**Results for crystals of space group C2: bulk modulus, minimum optical phonon frequency, shear modulus and density**

The table below lists the bulk modulus, minimum optical phonon frequency, shear modulus and density of 7 crystals of space group C2, all calculated with PET-OMat-S in UPET.

\begin{tabular}{lrrrr}
\hline
crystal & bulk modulus (GPa) & min. optical phonon at Γ (cm⁻¹) & shear modulus (GPa) & density (g/cm³) \\
\hline
Al8Ni2PtRu & 89 & 86 & 46.3 & 5.578 \\
CdHg5Te6 & 14 & 20 & 9.6 & 7.753 \\
K2Hg3Ge2Te8 & 12 & 17 & 4.7 & 5.253 \\
TiMoSi3Ge & 164 & 151 & 116.5 & 5.826 \\
Ta2NbSi3Ge3 & 165 & 99 & 109.8 & 8.966 \\
Li2Pd7Pt7 & 172 & 53 & 58.7 & 14.698 \\
Al8Ag2PtRu & 106 & 49 & 20.0 & 6.040 \\
\hline
\end{tabular}

There is a rough trend that the minimum optical phonon frequency is higher where the shear modulus is higher. The trend breaks for Li2Pd7Pt7 and Al8Ni2PtRu. Li2Pd7Pt7 has a shear modulus of 58.7 GPa and Al8Ni2PtRu one of 46.3 GPa, yet the minimum optical phonon frequency is 53 cm⁻¹ for Li2Pd7Pt7 and 86 cm⁻¹ for Al8Ni2PtRu, so lower for Li2Pd7Pt7. The minimum optical phonon frequency ranges from 17 cm⁻¹ for K2Hg3Ge2Te8 up to 151 cm⁻¹ for TiMoSi3Ge.